**Table of band gaps for crystals that contain tellurium**

For 13 crystals that contain tellurium, I calculated the band gaps with PBE+D2 in Quantum ESPRESSO, and the results are in the table below. For the geometries, I used structures relaxed with rev-vdW-DF2. As for the mean atomic mass, that is taken from the formula rather than calculated.

\begin{tabular}{lrrr}
\hline
crystal & structure & mean atomic mass (u) & band gap (eV) \\
\hline
GeSb2Te4 & R-3m & 118.08 & 0.214 \\
SnPTe3 & C2/m & 106.50 & 0.000 \\
Ge2Sn2Te3Se & Pm & 105.56 & 0.164 \\
GeSnTeSe & Pm & 99.48 & 0.250 \\
Sc2TeSe2 & R3m & 75.09 & 0.274 \\
NiPTe3 & C2/m & 94.49 & 0.000 \\
Mo2GeSnTe6 & R3 & 114.88 & 0.000 \\
Mo2Te3Se & P3m1 & 108.95 & 0.555 \\
MoTeSe & C2/m & 100.84 & 0.706 \\
TiCdNiTe4 & R3m & 104.20 & 0.000 \\
Sb2TeSe2 & R3m & 105.81 & 0.336 \\
MnPTe3 & C2/m & 93.74 & 0.000 \\
ScGe2SbTe5 & P3m1 & 105.55 & 0.387 \\
\hline
\end{tabular}

Although TiCdNiTe4 and ScGe2SbTe5 are nearly matched in mean atomic mass (104.20 u and 105.55 u), their band gap is quite different, 0.000 eV for TiCdNiTe4 and 0.387 eV for ScGe2SbTe5. As far as this table goes, knowing the mean atomic mass tells you little about the band gap.